### Table of elastic constant C11, shear modulus, density and Debye temperature for crystals that contain vanadium

For 12 crystals that contain vanadium, I ran SevenNet-0 calculations in SevenNet and collected the elastic constant C11, shear modulus, density and Debye temperature in the table below.

```
crystal  structure  C11 (GPa)  shear modulus (GPa)  density (g/cm³)  elastic Debye temperature (K)
V4FeS8       F-43m        117                 33.7             3.88                          381.3
VMnAs2       P-3m1        102                 27.1             6.58                          269.2
V2Co        I4/mcm        231                 43.8             7.01                          361.2
V3Sb7        Im-3m         96                 19.7             7.44                          193.5
Nb2V3Mo       R-3m        244                 37.9             7.67                          299.8
VAl2Mo5      P-4m2        378                 79.0             7.99                          424.4
HfV3CN3       P4mm        373                 34.9             8.15                          327.3
VWC2         P-6m2        415                117.2            10.86                          511.1
HfTaVN3        P-6        280                 54.8            11.03                          334.2
Hf2V         P-6m2        136                 20.5            11.56                          166.9
HfVWC2         R3m        368                 82.0            11.86                          382.3
HfVW2N2       P4mm        394                 92.5            14.13                          372.1
```

There is a tendency for the shear modulus to be higher where the Debye temperature is higher. Compare V4FeS8 with HfTaVN3: at 381.3 K against 334.2 K, the Debye temperature of V4FeS8 is higher, while its shear modulus of 33.7 GPa is lower than the 54.8 GPa of HfTaVN3. The Debye temperature ranges from 166.9 K for Hf2V up to 511.1 K for VWC2.